**Calculated maximum atomic spin moment, work function, surface energy and density of states near the Fermi level of films with (001) faces**

All maximum atomic spin moment, work function, surface energy and density of states near the Fermi level values for the 6 films with (001) faces below were calculated in VASP at the r2SCAN level.

| crystal | crystal structure | film | max. spin moment of an atom (μB) | work function (eV) | surface energy (J/m²) | DOS within 0.2 eV of the Fermi level (states/eV per atom) |
|---|---|---|---|---|---|---|
| FeCo4Ni4(001) | I4/mmm | 6.9 Å | 3.221 | 4.616 | 2.519 | 1.0 |
| FeNi(001) | Pmma | 4.3 Å | 3.132 | 4.661 | 2.064 | 0.6 |
| Al3Fe2(001) | I4/mmm | 14.2 Å | 0.019 | 3.283 | 1.251 | 0.7 |
| LiFeO2(001) | I4_1/amd | 8.1 Å | 4.127 | 4.504 | 0.940 | 0.2 |
| ErP(001) | rock salt | 5.6 Å | 2.880 | 4.037 | 0.758 | 2.0 |
| Sr2VO4(001) | I4/mmm | 6.3 Å | 0.965 | 1.926 | 0.728 | 0.4 |

There is a general tendency for the work function to be larger in crystals whose surface energy is higher. The tendency does not hold for every pair. FeCo4Ni4(001) has the higher surface energy (2.519 J/m² against 2.064 J/m² for FeNi(001)), yet its work function of 4.616 eV is smaller than that of FeNi(001), at 4.661 eV. Among the entries, FeNi(001) has the largest work function at 4.661 eV, while Sr2VO4(001) has the smallest, at 1.926 eV.